This table gives density of states near the Fermi level, work function and maximum atomic spin moment for 9 films with (111) faces. They were computed in VASP 6.6.1 at the r2SCAN level. The crystal structures were relaxed beforehand with PBEsol.

```
crystal      crystal structure                     film  DOS within 0.2 eV of the Fermi level (states/eV per atom)  work function (eV)  max. spin moment of an atom (μB)
FeNi3(111)          Cu3Au type                    8.1 Å                                                      0.577                 5.1                             3.161
Ni(111)                    fcc                   14.0 Å                                                      1.124                 4.9                             0.798
Fe(111)                      –   7 Å, Fe at the surface                                                      0.740                 3.7                             2.966
Fe3Pt(111)          Cu3Au type                    6.4 Å                                                      1.051                 4.9                             3.067
Ni2Au3(111)                  –  12 Å, Ni at the surface                                                      0.494                 4.9                             0.944
Co3Pt(111)          Cu3Au type                    6.2 Å                                                      0.977                 5.0                             2.022
FePt3(111)          Cu3Au type                    6.7 Å                                                      0.827                 5.3                             3.510
Fe3Ni(111)          Cu3Au type                    6.0 Å                                                      1.010                 5.1                             2.984
MnPt3(111)                   –   9 Å, Mn at the surface                                                      0.833                 5.2                             4.172
```

- The maximum atomic spin moment is largest for MnPt3(111) (4.172 μB) and smallest for Ni(111) (0.798 μB).
- Crystals with a larger work function mostly have a larger maximum atomic spin moment as well.
- Ni(111) and Fe(111) go against this tendency. The work function of Ni(111) is larger (4.9 eV against 3.7 eV), yet its maximum atomic spin moment is smaller: 0.798 μB against 2.966 μB.
- Averaged over the 4 crystals that contain nickel, the maximum atomic spin moment is 1.972 μB. For the rest it is 3.147 μB.